This table contains calculated density and lattice parameter a for 15 crystals of space group P3m1 that contain sulfur. Method: PBE+D3(BJ). Program: VASP. Mean atomic mass: obtained from the formula, not computed.

| crystal | mean atomic mass (u) | density (g/cm³) | a (Å) |
|---|---|---|---|
| Ti2NbMoS8 | 45 | 4.130 | 3.2605 |
| NbSnS4 | 57 | 4.556 | 3.5024 |
| NbWMo2S8 | 60 | 5.702 | 3.1866 |
| TiNbTeS3 | 61 | 5.045 | 3.3659 |
| WMo3Se2S6 | 68 | 6.363 | 3.1808 |
| TiSnSe3S | 73 | 5.321 | 3.6517 |
| Ge5Se9S | 74 | 5.569 | 3.5783 |
| AlGa3Te2SeS | 75 | 4.715 | 3.8878 |
| ZrHfSe2S2 | 82 | 5.925 | 3.6726 |
| ZnHgS2 | 83 | 6.087 | 3.9601 |
| Zr4TeSe6S | 83 | 5.642 | 3.7321 |
| MoTeS | 85 | 6.932 | 3.3149 |
| Zr2Hf2Se5S3 | 86 | 6.121 | 3.6843 |
| Pt2SeS3 | 94 | 8.180 | 3.5951 |
| TaW3Se4S4 | 98 | 8.597 | 3.2517 |

The table shows a tendency for the density to be higher in crystals whose mean atomic mass is higher. Against the trend, AlGa3Te2SeS, although its mean atomic mass (75 u) is higher than that of NbWMo2S8 (60 u), has a density of 4.715 g/cm³, which is lower than the 5.702 g/cm³ of NbWMo2S8. Density is mean atomic mass over volume per atom. AlGa3Te2SeS has the heavier atoms, but they take up more room (26.52 Å³ against 17.60 Å³ for NbWMo2S8), so AlGa3Te2SeS is less dense. For the 4 entries that contain niobium, the mean density is 4.858 g/cm³, compared with 6.314 g/cm³ for all other entries.